Calculations with MACE-MPA-0 in MACE provided the substitution energy, change in volume per atom and distance to the site's neighbours of the 16 tantalum-doped crystals that contain oxygen in the table.

| crystal | crystal structure | defect | substitution energy (eV) | change in volume (%) | mean distance to neighbours (Å) |
|---|---|---|---|---|---|
| Ir3RuO8 | Cmmm | Ta-doped, cell of 24 atoms | -5.80 | 1.39 | 2.00 |
| KNbO3 | Amm2 | Ta-doped, cell of 40 atoms | -1.03 | -0.66 | 2.04 |
| BaSrHfTiO6 | I-4 | Ta-doped, cell of 40 atoms | 0.05 | 1.18 | 2.01 |
| ZrTi3O8 | C222 | Ta-doped, cell of 36 atoms | 0.26 | 1.50 | 1.99 |
| TiSiO4 | Cmmm | Ta-doped, cell of 24 atoms | 0.31 | 1.16 | 1.98 |
| ZnO | wurtzite | Ta-doped, cell of 36 atoms | 0.54 | 4.32 | 1.90 |
| Ba2ZrTiO6 | Fm-3m | Ta-doped, cell of 40 atoms | 0.67 | -0.79 | 2.04 |
| ZrSiO4 | I-4m2 | Ta-doped, −3.6% biaxial strain in the (001) plane, cell of 30 atoms | 0.95 | -0.90 | 1.92 |
| SrZrO3 | Pnma | Ta-doped, cell of 40 atoms | 1.09 | -0.87 | 2.03 |
| Zr3HfO8 | I-42m | Ta-doped, cell of 48 atoms | 1.17 | -0.70 | 1.93 |
| Mg2Zr3O8 | P6_3mc | Ta-doped, cell of 26 atoms | 1.18 | -1.16 | 2.03 |
| HfO2 | P4_2/nmc | Ta-doped, +0.5% biaxial strain in the (001) plane, cell of 24 atoms | 2.00 | -0.19 | 1.94 |
| ZrHfO4 | P-4m2 | Ta-doped, cell of 24 atoms | 2.13 | -1.10 | 1.92 |
| Hf2SiGeO8 | I-4 | Ta-doped, cell of 24 atoms | 2.16 | -1.29 | 2.15 |
| Hf2SiSnO8 | I-4m2 | Ta-doped, cell of 24 atoms | 2.17 | -1.55 | 2.00 |
| HfSiO4 | I4_1/amd | Ta-doped, cell of 36 atoms | 2.62 | -0.52 | 2.15 |

With some exceptions, the crystals with a higher substitution energy are those with a smaller change in volume per atom. One deviation concerns Ta-doped HfSiO4 and Ta-doped ZrSiO4: with 2.62 eV against 0.95 eV, Ta-doped HfSiO4 has the higher substitution energy, yet its change in volume per atom, -0.52 %, is larger than the -0.90 % of Ta-doped ZrSiO4. A further exception is Ta-doped ZnO: its substitution energy of 0.54 eV is higher than that of Ta-doped KNbO3 (-1.03 eV), yet its change in volume per atom of 4.32 % is larger than that of Ta-doped KNbO3 (-0.66 %).